**Calculated mean nearest-neighbour distance, minimum direct gap, surface energy and electron affinity of films that contain magnesium**

This table reports calculated mean nearest-neighbour distance, minimum direct gap, surface energy and electron affinity for 17 films that contain magnesium. All values come from PBEsol calculations performed in VASP.

```
crystal,crystal structure,film,mean nearest-neighbour distance (Å),minimum direct gap (eV),surface energy (J/m²),electron affinity (eV)
MgZn3Cd2S6(10-10),P31m,11.7 Å,2.33,2.25,0.384,3.932
MgCd2Te2Se(010),Cm,6.7 Å,2.64,1.83,0.338,3.728
MgSnO3(001),C2/m,18.1 Å,1.97,2.00,0.904,5.147
Mg3Hg2SeS4(11-20),R3m,6.2 Å,2.44,1.72,0.443,3.938
MgZnO2(11-20),P-6m2,5.2 Å,1.96,2.31,1.180,3.560
ScAlMgO4(11-20),R3m,8.1 Å,1.90,3.65,1.329,2.030
MgCdO2(10-10),R-3m,3.6 Å,2.09,0.47,1.445,4.516
Mg2ZnO3(010),Immm,4.2 Å,2.10,2.34,0.925,2.718
Mg2Zn3Te5(100),Imm2,8.8 Å,2.63,2.09,0.326,3.370
Mg2Sn(111),antifluorite,7.8 Å,2.86,1.15,0.518,3.109
MgGeO3(11-20),R-3,5.0 Å,1.86,2.77,1.350,4.212
MgSiO3(001),C2/c,7.4 Å,1.70,3.25,1.288,2.873
Mg5ZnO6(100),C2/m,12.7 Å,2.10,3.36,0.997,1.881
MgSiAs2(110),I-42d,10.5 Å,2.39,0.90,0.719,4.307
MgCd2O3(11-20),P3m1,5.1 Å,2.01,1.27,0.929,4.342
MgZnTe2(11-20),P3m1,4.4 Å,2.61,2.82,0.276,3.015
MgSe(10-10),wurtzite,7.3 Å,2.50,2.72,0.450,3.602
```

On the whole, a higher surface energy is accompanied by a smaller mean nearest-neighbour distance. An exception is MgCdO2(10-10). Its surface energy (1.445 J/m²) is higher than that of MgZnO2(11-20) (1.180 J/m²), yet its mean nearest-neighbour distance, 2.09 Å, is larger than the 1.96 Å of MgZnO2(11-20).

Among the crystals in the table, MgCdO2(10-10) has the highest surface energy, at 1.445 J/m², and MgZnTe2(11-20) has the lowest surface energy, at 0.276 J/m². Of the crystals in the table, 9 contain oxygen. Their surface energy averages 1.150 J/m², against 0.432 J/m² for the others.